### Calculated mean nearest-neighbour distance and ionisation energy of films that contain hafnium

Below are the mean nearest-neighbour distance and ionisation energy of 10 films that contain hafnium. They were calculated, not measured. The method was r2SCAN, and the program was the unnamed code.

| crystal | crystal structure | film | mean nearest-neighbour distance (Å) | ionisation energy (eV) |
|---|---|---|---|---|
| Ba2HfSe4(100) | I4/mmm | 7.7 Å | 2.7822 | 4.4 |
| BaHfAs2(11-20) | R-3m | 8.0 Å | 2.7678 | 3.5 |
| HfNF(110) | half-Heusler | 16.3 Å | 2.1612 | 5.2 |
| KLaHf2O6(100) | I-42m | 5.7 Å | 2.0973 | 5.5 |
| Sr2HfSnO6(100) | I4/m | 5.8 Å | 2.0808 | 5.6 |
| HfO2(101) | P4_2/nmc | 14.6 Å | 2.0580 | 7.0 |
| Y2Hf2O7(010) | C2/m | 14.1 Å | 2.0071 | 5.8 |
| HfTiO4(001) | P2/c | 5.1 Å | 1.9148 | 6.3 |
| HfSiO4(010) | Cmmm | 13.0 Å | 1.8383 | 7.5 |
| Hf2CN4(10-11) | P-3m1 | 14.2 Å | 1.7107 | 5.7 |

Sorted by mean nearest-neighbour distance, the table starts with Hf2CN4(10-11) at 1.7107 Å. It ends with Ba2HfSe4(100) at 2.7822 Å. The ionisation energy and the mean nearest-neighbour distance tend to move in opposite directions. This holds for most entries. Compare HfO2(101) with Hf2CN4(10-11). HfO2(101) has the higher ionisation energy of the two, 7.0 eV against 5.7 eV. Its mean nearest-neighbour distance is still larger, 2.0580 Å against 1.7107 Å. This pair is an exception.